This table covers 12 crystals that contain tantalum. Their densities of states near the Fermi level were calculated with PBE using FLEUR. Structural relaxation preceded these calculations and was done with PBEsol. Unlike the other columns, the mean atomic mass requires no calculation beyond the formula.

\begin{tabular}{lrrr}
\hline
crystal & structure & mean atomic mass (u) & DOS within 0.2 eV of the Fermi level (states/eV per atom) \\
\hline
TiTaMo & P3m1 & 108.26 & 1.12 \\
Ta2W & P-3m1 & 181.91 & 1.09 \\
Ta4Al3Ru & Im-3m & 113.23 & 0.92 \\
Ta2Co5Ir & Amm2 & 106.10 & 0.85 \\
TaMoCO & P3m1 & 76.23 & 0.52 \\
Zr2TaNbSi4 & Pmmm & 71.08 & 0.44 \\
TaNbN2 & I4\_1/amd & 75.47 & 0.42 \\
TaW2Mo & F-43m & 161.15 & 0.41 \\
Ta3WC2 & P3m1 & 125.12 & 0.30 \\
Zr2Ta3C5 & R-3m & 78.54 & 0.27 \\
TiTa2Si6 & C222 & 64.25 & 0.23 \\
Ta2AsP & P-6m2 & 116.95 & 0.15 \\
\hline
\end{tabular}

Between Ta2AsP, at 0.15 states/eV per atom, and TiTaMo, at 1.12 states/eV per atom, lie all other densities of states near the Fermi level of the table. Across these crystals, mean atomic masses and densities of states near the Fermi level vary without evident connection.